We calculated the change in volume per atom and distance to the site's neighbours for 13 point defects in crystals that contain nitrogen with MACE-MPA-0 in MACE. The results are given in the table.

\begin{tabular}{lrrrr}
\hline
crystal & crystal structure & defect & change in volume (\%) & mean distance to neighbours (Å) \\
\hline
Al5GaN6 & Cm & 16.7\% C & 1.527 & 1.9290 \\
Hf3Ge3N8 & Imm2 & 3.12\% C & 0.561 & 2.1087 \\
YAl7N8 & Cmmm & 12.5\% C & 2.403 & 2.1397 \\
ScAl2In3N6 & P3m1 & O-doped, cell of 48 atoms & 0.265 & 2.1812 \\
Ti3CrN4 & Pm-3m & Mo-doped, cell of 32 atoms & 1.303 & 2.1853 \\
NbN & WC type & 5.56\% C, −0.5\% biaxial strain in the (0001) plane & 0.178 & 2.2359 \\
MgSiN2 & Pna2\_1 & 3.12\% Se & 2.671 & 2.2658 \\
Hf3TiN4 & Pmmm & Zr-doped, cell of 32 atoms & 0.374 & 2.2846 \\
Hf2Ti3CN4 & R3m & 8.33\% B & 1.169 & 2.2985 \\
Y2Sc3N5 & R-3m & 5\% O & -0.353 & 2.3480 \\
Sc3Ga2InN6 & Cm & Pb-doped, cell of 48 atoms & 1.271 & 2.3989 \\
Sc5InN6 & Cmmm & S-doped, cell of 24 atoms & 4.000 & 2.4420 \\
Sc3InN & Pm-3m & Sn-doped, cell of 35 atoms & -0.211 & 3.1720 \\
\hline
\end{tabular}

In this table, the distance to the site's neighbours and the change in volume per atom showed no clear relation to each other. The change in volume per atom was largest for S-doped Sc5InN6 and smallest for Y2Sc3N5 with 5% O, with values of 4.000 % and -0.353 %.